### Computed mean nearest-neighbour distance, longitudinal speed of sound, Debye temperature and elastic constant C33 for a set of crystals of three elements

This table contains calculated mean nearest-neighbour distance, longitudinal speed of sound, Debye temperature and elastic constant C33 for 17 crystals of three elements. Method: PET-OMAD-S. Code: UPET 0.3.1.

| crystal | structure | mean nearest-neighbour distance (Å) | longitudinal speed of sound (km/s) | elastic Debye temperature (K) | C33 (GPa) |
|---|---|---|---|---|---|
| CuPN2 | I-42d | 1.759 | 8.03 | 668 | 337 |
| WMoN2 | P-3m1 | 2.166 | 7.01 | 618 | 683 |
| ZrHf3N4 | P-6m2 | 2.246 | 5.97 | 511 | 468 |
| YSc3P4 | R-3m | 2.656 | 6.78 | 500 | 153 |
| LiInO2 | I4_1/amd | 2.171 | 5.87 | 498 | 120 |
| TiNbN2 | R3m | 1.979 | 7.02 | 418 | 324 |
| Ca2AsH | P4/mmm | 2.524 | 5.44 | 387 | 100 |
| GaAlAs2 | I-42d | 2.456 | 5.05 | 334 | 98 |
| Ta3Nb3Al2 | R32 | 2.649 | 4.64 | 299 | 211 |
| RbLiH2 | P4/mmm | 2.664 | 3.99 | 299 | 41 |
| HfMoSi | P3m1 | 2.517 | 4.53 | 259 | 212 |
| In4SbAs3 | I-42m | 2.661 | 3.85 | 224 | 72 |
| LiAlTe2 | I-42d | 2.651 | 3.27 | 178 | 39 |
| Cd2TeSe | P-4m2 | 2.692 | 3.31 | 164 | 56 |
| CdPb4Te5 | I4/m | 3.090 | 2.89 | 162 | 108 |
| HgZnTe2 | P3m1 | 2.684 | 3.04 | 160 | 80 |
| HfSnTe4 | I-4 | 2.738 | 2.06 | 122 | 30 |

No crystal in the table exceeds WMoN2 in elastic constant C33 (683 GPa), and none falls below HfSnTe4 (30 GPa). Crystals with a higher elastic constant C33 tend to have a higher longitudinal speed of sound. A deviation: CdPb4Te5 has elastic constant C33 108 GPa and longitudinal speed of sound 2.89 km/s, while RbLiH2 has elastic constant C33 41 GPa and longitudinal speed of sound 3.99 km/s. Although the elastic constant C33 of CdPb4Te5 is higher, its longitudinal speed of sound is lower.